The maximum atomic spin moment and band gap of crystals that contain fluorine

Calculations with PBE+U, carried out in GPAW 26.7.0, give the maximum atomic spin moment and band gap of the 10 crystals that contain fluorine listed below. Structural relaxation had already been done with PBE, and the calculations use those structures. The mean atomic mass in the table is not a result of the calculations but follows from the formula.

```json
[
  {"crystal": "InCuF4 (Cmmm)", "mean atomic mass (u)": 42, "max. spin moment of an atom (μB)": 0.13, "band gap (eV)": 0.00},
  {"crystal": "CuSnF6 (R-3)", "mean atomic mass (u)": 37, "max. spin moment of an atom (μB)": 0.80, "band gap (eV)": 0.00},
  {"crystal": "VClF2 (P4/mmm)", "mean atomic mass (u)": 31, "max. spin moment of an atom (μB)": 1.83, "band gap (eV)": 1.06},
  {"crystal": "V3C2F (P-4m2)", "mean atomic mass (u)": 33, "max. spin moment of an atom (μB)": 1.95, "band gap (eV)": 0.00},
  {"crystal": "LiNiF4 (Cmmm)", "mean atomic mass (u)": 24, "max. spin moment of an atom (μB)": 2.35, "band gap (eV)": 2.25},
  {"crystal": "CoF3 (R-3c)", "mean atomic mass (u)": 29, "max. spin moment of an atom (μB)": 3.20, "band gap (eV)": 0.00},
  {"crystal": "FeF2 (rutile)", "mean atomic mass (u)": 31, "max. spin moment of an atom (μB)": 3.67, "band gap (eV)": 2.36},
  {"crystal": "LiFeF4 (Cmmm)", "mean atomic mass (u)": 23, "max. spin moment of an atom (μB)": 4.26, "band gap (eV)": 2.74},
  {"crystal": "Ga2FeF9 (P-3m1)", "mean atomic mass (u)": 31, "max. spin moment of an atom (μB)": 4.36, "band gap (eV)": 3.82},
  {"crystal": "AlGaFeF9 (P3m1)", "mean atomic mass (u)": 27, "max. spin moment of an atom (μB)": 4.37, "band gap (eV)": 3.79}
]
```

On the whole, a larger band gap goes with a larger maximum atomic spin moment in this table. An exception to the tendency is found in VClF2 and CoF3, where the band gap is larger for VClF2 (1.06 eV versus 0.00 eV) while the maximum atomic spin moment of VClF2 is smaller (1.83 μB versus 3.20 μB). Taken on their own, the 4 crystals that contain iron give a mean band gap of 3.18 eV, against 0.55 eV for the rest.